For 16 crystals that contain aluminium, the table gives the volume per atom and minimum direct gap as calculated with revPBE in GPAW. Unlike the other columns, the mean atomic mass is fixed by the formula alone.

| crystal | volume per atom (Å³) | minimum direct gap (eV) | mean atomic mass (u) |
|---|---|---|---|
| Ga3AlAs4 (P3m1) | 24.342 | 0.4 | 66.98 |
| AlBAs2 (P-4m2) | 18.841 | 0.7 | 46.91 |
| ScAlGaN3 (I4mm) | 10.193 | 0.9 | 30.61 |
| BaAlSiH (P3m1) | 21.767 | 1.2 | 48.35 |
| AlInCu2O4 (P-3m1) | 12.494 | 1.2 | 41.61 |
| AlSb (zinc blende) | 30.614 | 1.2 | 74.37 |
| Al4As3P (Pmm2) | 23.246 | 1.5 | 45.46 |
| Al2InN3 (I-4m2) | 12.461 | 1.6 | 35.13 |
| Al2InP3 (P3m1) | 22.987 | 1.7 | 43.62 |
| GaAlP2 (P-4m2) | 21.448 | 1.8 | 39.66 |
| Ga3AlN4 (P3m1) | 11.964 | 2.0 | 36.52 |
| BaHfAl2O6 (P4/mmm) | 10.973 | 2.5 | 46.58 |
| LuAlGa2O6 (R3) | 10.828 | 3.2 | 43.74 |
| Al2BN3 (I-4m2) | 9.151 | 3.3 | 17.80 |
| ScAlGa2O6 (R3) | 10.426 | 3.6 | 30.74 |
| YAlO3 (R-3c) | 10.593 | 5.1 | 32.78 |

The mean atomic mass and the volume per atom tend to increase together across the table. An exception is BaHfAl2O6: its mean atomic mass is higher than that of GaAlP2 (46.58 u against 39.66 u), yet its volume per atom is smaller (10.973 Å³ against 21.448 Å³). The mean volume per atom is 11.063 Å³ for the 5 crystals that contain oxygen and 18.819 Å³ for all others.